# Point defects in crystals that contain iron: density of states near the Fermi level and maximum atomic spin moment

Each row of the table is one of 7 point defects in crystals that contain iron, and the columns give its density of states near the Fermi level and maximum atomic spin moment. The numbers were calculated in SIESTA with PBEsol. The structures used here are not relaxed with the same method. They were relaxed earlier with r2SCAN.

| crystal | crystal structure | defect | DOS within 0.4 eV of the Fermi level (states/eV per atom) | max. spin moment of an atom (μB) |
|---|---|---|---|---|
| MnFeNi3Pd3 | Pmmm | 16.7% Li | 0.69 | 3.70 |
| Mn2Fe3Ni7 | Fmmm | 14.3% Ag | 0.90 | 3.29 |
| FeCo2Ge | Heusler | 25% Ni | 0.88 | 2.88 |
| AlFe3 | Fm-3m | 25% Pb | 0.94 | 2.55 |
| Fe2N | P-31m | O-doped, cell of 27 atoms | 1.12 | 2.64 |
| Ba3FeBi2O9 | P-3m1 | O vacancy (next to 1 Fe), cell of 29 atoms | 0.10 | 3.56 |
| Ba2NbFeO6 | P4/mmm | 4.17% Cl | 0.22 | 3.56 |

- Across the table, a larger maximum atomic spin moment tends to go with a lower density of states near the Fermi level.
- MnFeNi3Pd3 with 16.7% Li and the O vacancy in Ba3FeBi2O9 go against this tendency. MnFeNi3Pd3 with 16.7% Li has the larger maximum atomic spin moment of the two (3.70 μB against 3.56 μB), yet its density of states near the Fermi level (0.69 states/eV per atom) is higher than that of the O vacancy in Ba3FeBi2O9 (0.10 states/eV per atom).
- The density of states near the Fermi level ranges from 0.10 states/eV per atom for the O vacancy in Ba3FeBi2O9 to 1.12 states/eV per atom for O-doped Fe2N.